The table lists band gap, ionisation energy and electron affinity for 18 films with (100) faces that contain oxygen, all computed with PBEsol in VASP. The structures were relaxed with PBE beforehand.

```
crystal	crystal structure	film	band gap (eV)	ionisation energy (eV)	electron affinity (eV)
CdSn2O3(100)	C2/m	13.7 Å	1.24	4.3	3.02
Sr2MgB2O6(100)	C2/m	12.0 Å	3.36	4.4	1.08
HfO2(100)	P4_2/nmc	9.0 Å	3.11	5.1	2.00
BaSn2PbO6(100)	I-42m	8.8 Å	0.98	5.8	4.82
SrHfO3(100)	I4/mcm	11.6 Å	3.78	6.0	2.23
ZrO2(100)	P4_2/nmc	7.2 Å	3.49	6.1	2.59
SrTiO3(100)	I4/mcm	11.1 Å	2.46	6.2	3.76
KClO3(100)	Pnma	13.8 Å	5.33	6.5	1.20
ScInO3(100)	C2/m	17.3 Å	2.30	6.7	4.42
ZrHfO4(100)	I-4m2	8.0 Å	3.88	6.8	2.90
SiO2(100)	Pna2_1	10.3 Å	2.25	7.0	4.74
Al2O3(100)	C2/m	5.8 Å	4.08	7.0	2.96
ZrTiO4(100)	P2_1	9.9 Å	2.56	7.3	4.75
TiO2(100)	C2/m	17.6 Å	2.70	7.5	4.79
TiSiO4(100)	Cmmm	15.7 Å	0.86	7.5	6.65
HfTiO4(100)	Pmn2_1	3.9 Å	4.21	7.6	3.41
HfSnO4(100)	P-42_1m	7.3 Å	2.20	7.8	5.60
SiGeO4(100)	Cmmm	12.3 Å	2.42	8.1	5.66
```

KClO3(100) tops the table in band gap with 5.33 eV, while TiSiO4(100) sits at the bottom with 0.86 eV. Where the electron affinity is larger, the band gap is mostly smaller. An exception: TiO2(100) has a larger electron affinity than CdSn2O3(100) (4.79 eV, 3.02 eV), and still its band gap is larger (2.70 eV, 1.24 eV). Averaged over the 3 crystals that contain tin, the band gap is 1.47 eV, against 3.12 eV for the rest.